We ran PBEsol calculations in VASP for 13 point defects in crystals that contain aluminium, and the table gives their distance to the site's neighbours and density of states near the Fermi level.

```
crystal     crystal structure                      defect  mean distance to neighbours (Å)  DOS within 0.4 eV of the Fermi level (states/eV per atom)
AlGa3P2N2                P3m1  Ge-doped, cell of 32 atoms                             2.34                                                      0.144
AlGaAsN                    Pm                       25% S                             2.42                                                      0.142
Nb4Al2CN                P-3m1                    6.25% Sb                             2.59                                                      0.458
AlRu                CsCl type  Fe-doped, cell of 32 atoms                             2.61                                                      0.721
Al                     I4/mmm                    6.25% Ir                             2.78                                                      0.404
Ti4TaAl2C3                R3m  Cl-doped, cell of 40 atoms                             2.27                                                      0.376
Al4CuIr                  I422  Zn-doped, cell of 24 atoms                             2.95                                                      0.406
AlWN2                    P3m1                    11.1% Co                             1.84                                                      0.475
Al3Rh              Cu3Au type  Ni-doped, cell of 32 atoms                             2.70                                                      0.343
Al4NiCu3               P4/mmm                    12.5% In                             2.80                                                      0.235
Al5CuWMo               P4/mmm  Sn-doped, cell of 32 atoms                             2.86                                                      0.213
AlFe2O4                spinel  Ti-doped, cell of 28 atoms                             1.84                                                      0.445
ZrHfAl4C5                 R3m  Sn-doped, cell of 33 atoms                             2.13                                                      0.102
```

For these crystals, the density of states near the Fermi level and the distance to the site's neighbours show no evident connection.